Crystals of space group Cm and their calculated effective electron mass, band gap and effective hole mass

Calculations with r2SCAN in GPAW 26.7.0 yielded the effective electron mass, band gap and effective hole mass of 20 crystals of space group Cm, which are listed below.

```
crystal         electron mass (mₑ)  band gap (eV)  hole mass (mₑ)
Mg4Te3S                        0.3           2.48           0.565
Si4GeSn2PbO16                  0.4           2.29           1.589
Mg3ZnCd2Se3S3                  0.2           2.25           0.471
Zn5Te4Se                       0.1           1.65           0.253
YScAl2N4                       0.4           1.46           0.556
AlInB2N4                       0.3           1.36           0.976
Al3In3As5P                     0.1           1.23           0.235
MgSnS3                         1.0           1.21           1.106
NaLiY2Te4                      0.4           1.19           0.339
Ga5InAs3P3                     0.1           1.11           0.202
AlInSe3                        0.1           1.10           0.845
BeCd4Te3Se2                    0.1           1.08           0.281
Al3GaIn2Sb2As4                 0.1           1.00           0.150
In2B3P2N3                      0.5           0.91           0.650
Y3Sc2InN6                      0.3           0.90           0.417
Zn2CdHgTe4                     0.1           0.85           0.174
Cd4Te3S                        0.1           0.81           0.252
Al8In2Sb5P5                    0.4           0.77           0.330
Al2GaIn2Sb5                    0.1           0.76           0.118
Hg2PbTe2Se                     0.2           0.74           0.537
```

Among the crystals considered, Si4GeSn2PbO16 has the largest effective hole mass (1.589 mₑ) and Al2GaIn2Sb5 the smallest (0.118 mₑ). For most of the crystals, a larger effective electron mass goes together with a larger effective hole mass. Not all crystals follow this pattern. The effective electron mass is larger for Al8In2Sb5P5 (0.4 mₑ) than for AlInSe3 (0.1 mₑ), whereas the effective hole mass of Al8In2Sb5P5 (0.330 mₑ) is smaller than that of AlInSe3 (0.845 mₑ). Separating the 3 crystals that contain gallium from the others gives mean values of the effective hole mass of 0.157 mₑ and 0.563 mₑ, respectively.

These results do not imply that all of the crystals can be prepared. Calculations of this kind are silent on that question, and some of the structures are hypothetical.